## Calculated effective electron mass and Debye temperature for crystals that contain nitrogen

Below are the effective electron mass and Debye temperature of 9 crystals that contain nitrogen. Every value was computed with HSE06 using the unnamed plane-wave code.

| crystal | electron mass (mₑ) | elastic Debye temperature (K) |
|---|---|---|
| Si2Ge3SnN8 (Pm) | 0.326 | 594.9 |
| MgZrN2 (P3m1) | 0.801 | 570.5 |
| PNO (I2_12_12_1) | 0.782 | 657.2 |
| SbNO (I2_12_12_1) | 0.457 | 221.2 |
| AsNO (I2_12_12_1) | 0.487 | 383.9 |
| Ag2AsPN4 (I-4) | 0.323 | 482.4 |
| Ge5SnN8 (Pm) | 0.246 | 526.4 |
| AgAsN2 (I-42d) | 0.230 | 411.7 |
| Ti2N2O (Cmc2_1) | 0.848 | 448.9 |

Set against each other, the effective electron mass and the Debye temperature of these crystals show no clear connection. The Debye temperature is highest for PNO and lowest for SbNO, at 657.2 K and 221.2 K respectively. The Debye temperature decreases step by step along PNO 657.2 K, AsNO 383.9 K, SbNO 221.2 K, in which one element is replaced by the one below it in the same group.